For 6 crystals of space group P4/mmm, the volume per atom and density were calculated with PET-OMat-S using UPET, and the results are collected in the table. The column for mean atomic mass was filled in from the formulas, not from the calculations.

| crystal | mean atomic mass (u) | volume per atom (Å³) | density (g/cm³) |
|---|---|---|---|
| BaTi2PbO6 | 54 | 12.8 | 6.9 |
| MnNi2PtMo4 | 94 | 13.7 | 11.4 |
| NbZn2Fe | 70 | 14.6 | 7.9 |
| TaIr | 187 | 16.1 | 19.2 |
| Mg2ZnCdO4 | 36 | 11.1 | 5.4 |
| TaAl | 104 | 16.8 | 10.3 |

Across the table, the mean atomic mass was generally higher for crystals whose volume per atom was larger. NbZn2Fe did not follow this tendency. Its volume per atom was larger than that of MnNi2PtMo4 (14.6 Å³ against 13.7 Å³), yet its mean atomic mass was lower, at 70 u against 94 u. Of the crystals in the table, TaAl had the largest volume per atom, at 16.8 Å³, and Mg2ZnCdO4 the smallest volume per atom, at 11.1 Å³.